Formation energy, lattice parameter a and density of states near the Fermi level of crystals of space group P3m1 that contain oxygen

The table below lists the formation energy, lattice parameter a and density of states near the Fermi level of 11 crystals of space group P3m1 that contain oxygen, all calculated with r2SCAN in the unnamed plane-wave code.

| crystal | formation energy (eV/atom) | a (Å) | DOS within 0.2 eV of the Fermi level (states/eV per atom) |
|---|---|---|---|
| CdGeCO | 0.4279 | 3.53 | 0.590 |
| SrGeCO | 0.1330 | 3.88 | 0.934 |
| CaGeCO | 0.0000 | 3.69 | 0.908 |
| CdCuO2 | -0.7340 | 3.34 | 0.833 |
| AlWCO | -0.7791 | 3.00 | 0.416 |
| CdNiO2 | -0.9048 | 3.37 | 0.425 |
| InCuO2 | -0.9943 | 3.45 | 0.407 |
| ZnCuO2 | -1.0424 | 3.19 | 0.633 |
| MgCd2SnO4 | -1.4422 | 3.49 | 0.064 |
| MgCd2NiO4 | -1.4488 | 3.42 | 0.219 |
| MgCd2CoO4 | -1.5279 | 3.41 | 0.147 |

The highest density of states near the Fermi level belongs to SrGeCO (0.934 states/eV per atom), the lowest to MgCd2SnO4 (0.064 states/eV per atom). As a rule, though with exceptions, the density of states near the Fermi level is higher where the formation energy is higher. Compare AlWCO and ZnCuO2: AlWCO has a formation energy of -0.7791 eV/atom and ZnCuO2 one of -1.0424 eV/atom, so AlWCO has the higher formation energy. Its density of states near the Fermi level is lower, though: 0.416 states/eV per atom for AlWCO, 0.633 states/eV per atom for ZnCuO2.